# Survey of maximum shift of a host atom and outward shift of the neighbours across point defects in crystals that contain manganese

This table reports calculated maximum shift of a host atom and outward shift of the neighbours for 7 point defects in crystals that contain manganese. All values come from LDA calculations performed in the unnamed code.

```
crystal     crystal structure                                        defect  max. shift of a host atom (Å)  mean outward shift of neighbours (Å)
MnRhP4                   P2/m            P-on-Mn antisite, cell of 24 atoms                          0.177                                 0.116
HfMnO3                    R3c                  Mn vacancy, cell of 39 atoms                          0.247                                 0.171
MnFe3                   P-6m2  Fe vacancy (next to 12 Fe), cell of 35 atoms                          0.028                                −0.007
Mn3Ir                P6_3/mmc           Ir-on-Mn antisite, cell of 24 atoms                          0.059                                 0.035
MnCoNi3Pt3              P-4m2           Pt-on-Co antisite, cell of 32 atoms                          0.065                                 0.045
MnMoO4                   P2/c                  Mo vacancy, cell of 23 atoms                          0.258                                 0.077
MnFe                CsCl type                  Fe vacancy, cell of 31 atoms                          0.076                                −0.076
```

- On the whole, a larger maximum shift of a host atom is accompanied by a larger outward shift of the neighbours.
- An exception is the Fe vacancy in MnFe. Its maximum shift of a host atom (0.076 Å) is larger than that of the Ir-on-Mn antisite in Mn3Ir (0.059 Å), yet its outward shift of the neighbours, −0.076 Å, is smaller than the 0.035 Å of the Ir-on-Mn antisite in Mn3Ir.
- Among the crystals in the table, the Mo vacancy in MnMoO4 has the largest maximum shift of a host atom, at 0.258 Å, and the Fe vacancy in MnFe3 has the smallest maximum shift of a host atom, at 0.028 Å.